In the table that follows, 12 crystals of space group Cmc2_1 are listed together with their minimum direct gap and volume per atom, as calculated with LDA in SIESTA. It should be borne in mind that the mean atomic mass is determined by the chemical formula alone and was not calculated.

| crystal | minimum direct gap (eV) | volume per atom (Å³) | mean atomic mass (u) |
|---|---|---|---|
| GeSnSe2 | 0.3 | 24.8 | 87.32 |
| In3BN4 | 0.5 | 12.2 | 51.41 |
| Ba2PbAs2 | 0.6 | 32.2 | 126.34 |
| Ba2PbP2 | 0.7 | 30.3 | 108.76 |
| Sc3BN4 | 1.1 | 11.0 | 25.21 |
| Ti2SN2 | 1.5 | 16.8 | 31.16 |
| Ti2N2O | 2.2 | 15.9 | 27.95 |
| LiGe2N3 | 3.0 | 11.0 | 32.37 |
| Al3BN4 | 3.9 | 9.0 | 18.47 |
| LiSi2N3 | 5.5 | 9.5 | 17.52 |
| Si2N2O | 5.7 | 11.5 | 20.04 |
| Li2SiO3 | 5.8 | 9.4 | 14.99 |

In general, a larger minimum direct gap is accompanied by a lower mean atomic mass, although the relation is not strict. Comparison of LiGe2N3 with Sc3BN4 shows a departure from this pattern. The minimum direct gap of LiGe2N3 is larger (3.0 eV compared with 1.1 eV), whereas its mean atomic mass is higher (32.37 u compared with 25.21 u). The values of the minimum direct gap extend from 0.3 eV, obtained for GeSnSe2, up to 5.8 eV, obtained for Li2SiO3.